Calculated elastic constant C33, birefringence and effective hole mass of crystals of space group R-3m that contain oxygen

Here we compare 8 crystals of space group R-3m that contain oxygen by their elastic constant C33, birefringence and effective hole mass. The values are not measured but calculated, with PBEsol in VASP 6.6.1.

<table>
<tr><th>crystal</th><th>C33 (GPa)</th><th>birefringence, extraordinary less ordinary index</th><th>hole mass (mₑ)</th></tr>
<tr><td>BaZnC2O6</td><td>92.24</td><td>-0.2325</td><td>1.721</td></tr>
<tr><td>RbLaO2</td><td>102.77</td><td>-0.1637</td><td>1.248</td></tr>
<tr><td>LaOF</td><td>180.30</td><td>-0.0815</td><td>2.155</td></tr>
<tr><td>LaAgO2</td><td>196.29</td><td>-0.0775</td><td>1.257</td></tr>
<tr><td>Sc3Zn2GaO8</td><td>277.10</td><td>-0.0300</td><td>1.437</td></tr>
<tr><td>ScAgO2</td><td>356.09</td><td>-0.1268</td><td>0.627</td></tr>
<tr><td>ZrHfO4</td><td>357.81</td><td>0.0021</td><td>0.703</td></tr>
<tr><td>Zn2Al3InO8</td><td>373.05</td><td>0.0856</td><td>1.764</td></tr>
</table>

No crystal in the table exceeds Zn2Al3InO8 in elastic constant C33, which reaches 373.05 GPa there, and none falls below BaZnC2O6, at 92.24 GPa. There is a tendency for elastic constant C33 and birefringence to go together: a higher elastic constant C33 generally comes with a higher birefringence.

The tendency has exceptions. One is ScAgO2, which has a higher elastic constant C33 than LaAgO2 (356.09 GPa against 196.29 GPa) but a birefringence of -0.1268, lower than the -0.0775 of LaAgO2. Averaged over the 3 crystals that contain lanthanum, the elastic constant C33 is 159.79 GPa. Over the remaining crystals it is 291.26 GPa. The elastic constant C33 of ScAgO2 (356.09 GPa) is close to that of ZrHfO4 (357.81 GPa). Their birefringence, however, differs clearly: -0.1268 against 0.0021.